Calculated values of Young's modulus, elastic constant C33 and bulk modulus for 8 crystals of space group P4/mmm that contain magnesium follow. Method: PBEsol. Program: VASP.

```
crystal	Young's modulus (GPa)	C33 (GPa)	bulk modulus (GPa)
MgZrAl2O6	307	381.2	212
MgZr2N3Cl	196	356.6	166
Mg2ZrTiO6	205	346.9	179
Mg5ZnO6	282	292.7	165
Ca3MgO4	205	238.0	120
Rb2MgZnF6	106	128.8	76
MgHgTe2	61	94.9	55
LaMg7	59	50.3	38
```

LaMg7 sits at the bottom in bulk modulus with 38 GPa. MgZrAl2O6 sits at the top with 212 GPa. A higher elastic constant C33 mostly goes with a higher bulk modulus in this table.

MgZr2N3Cl has a higher elastic constant C33 than Mg2ZrTiO6 (356.6 GPa against 346.9 GPa). Its bulk modulus is nevertheless lower: 166 GPa against 179 GPa. Of the listed crystals, 3 contain zirconium. Their mean bulk modulus is 186 GPa, against 91 GPa for the remainder.